# Computed minimum direct gaps for a set of crystals that contain selenium

For 12 crystals that contain selenium I computed the minimum direct gaps with TASK in VASP. The table gives the results. The calculations start from structures previously relaxed with r2SCAN. Only the mean atomic mass is not a calculated quantity here, since it follows from the formula.

```
crystal       structure  mean atomic mass (u)  minimum direct gap (eV)
Zn3Be2SeS4        I-4m2                    42                    4.256
Mg2Zn3SeS4        I-4m2                    45                    4.193
MgSe        zinc blende                    52                    5.005
MgSe          NiAs type                    52                    4.783
CuBSe2            I-42d                    58                    2.131
SiSe2            P3_221                    62                    2.808
Zn3Cd2SeS4        I-4m2                    63                    2.785
ZnBeTeSe           Pmm2                    70                    2.751
ZnSe          NiAs type                    72                    2.208
MgCd2Se3             Cc                    81                    2.825
In2Se2S            Imm2                    84                    2.026
MgPb2Se2S          P3m1                   105                    1.964
```

As a tendency, the crystals whose minimum direct gap is larger have a lower mean atomic mass. This does not hold for MgCd2Se3 and CuBSe2. With 2.825 eV against 2.131 eV, MgCd2Se3 has the larger minimum direct gap, yet its mean atomic mass is higher: 81 u against 58 u. Split by whether they contain magnesium, the crystals give mean minimum direct gaps of 3.754 eV (the 5 that do) and 2.709 eV (the rest).